**Calculated elastic constant C33 and mean nearest-neighbour distance of crystals that contain lead**

This table gives the elastic constant C33 and mean nearest-neighbour distance of 10 crystals that contain lead. The figures were calculated, using SevenNet-0 within SevenNet 0.13.0.

\begin{tabular}{lrr}
\hline
crystal & C33 (GPa) & mean nearest-neighbour distance (Å) \\
\hline
ZrAl2PbO6 (P4/mmm) & 303.47 & 2.003 \\
HfZn2PbO6 (R3) & 192.53 & 2.044 \\
ScAlSnPbO6 (R3) & 199.76 & 2.046 \\
Zn5PbSe6 (P3m1) & 90.97 & 2.522 \\
Pd3GePb2 (R-3m) & 160.91 & 2.743 \\
HfFePb (P-62m) & 140.27 & 2.745 \\
GePb3S4 (P4/mmm) & 116.00 & 2.868 \\
SnPb3Se4 (P4/mmm) & 98.71 & 3.071 \\
SnPb6Se7 (R-3) & 54.25 & 3.084 \\
Ca2PbBr6 (P-3m1) & 37.65 & 3.095 \\
\hline
\end{tabular}

The largest mean nearest-neighbour distance in the table belongs to Ca2PbBr6, at 3.095 Å, and the smallest to ZrAl2PbO6, at 2.003 Å. As a general trend, a crystal with a higher elastic constant C33 tends to have a smaller mean nearest-neighbour distance. The trend does not hold for HfFePb and Zn5PbSe6. Although the elastic constant C33 of HfFePb is higher (140.27 GPa against 90.97 GPa), its mean nearest-neighbour distance of 2.745 Å is larger than the 2.522 Å of Zn5PbSe6.